For 9 crystals that contain germanium, the heat capacity at 300 K and density given below were calculated with PET-OMAD-S using UPET 0.3.1.

```
crystal        structure  isobaric heat capacity at 300 K (J/(K·mol of atoms))  density (g/cm³)
Li2Al2SiGe         P-4m2                                                 21.86              2.7
Ca3MgGe2           Pn-3m                                                 24.22              2.8
CaMgGe      half-Heusler                                                 23.92              3.0
SiGe                Pmma                                                 21.68              3.9
Sr2Ge               Pnma                                                 24.83              4.2
CaGaGeH             P3m1                                                 20.27              4.5
Si3GeO8             Immm                                                 15.13              4.8
SrGaGeH             P3m1                                                 19.97              5.2
Ge3C               P-4m2                                                 21.04              5.7
```

The density is highest for Ge3C, with 5.7 g/cm³, and lowest for Li2Al2SiGe, with 2.7 g/cm³. Where the density is higher, the heat capacity at 300 K is usually lower. One departure from the trend concerns Sr2Ge and Li2Al2SiGe. The density is 4.2 g/cm³ for Sr2Ge and 2.7 g/cm³ for Li2Al2SiGe, while the heat capacity at 300 K is 24.83 J/(K·mol of atoms) and 21.86 J/(K·mol of atoms) respectively, so the heat capacity at 300 K of Sr2Ge is higher. A mean density of 3.4 g/cm³ applies to the 3 crystals that contain calcium, while the rest average 4.4 g/cm³. Whether all of these crystals can be prepared is not shown by such calculations, and several exist only in theory.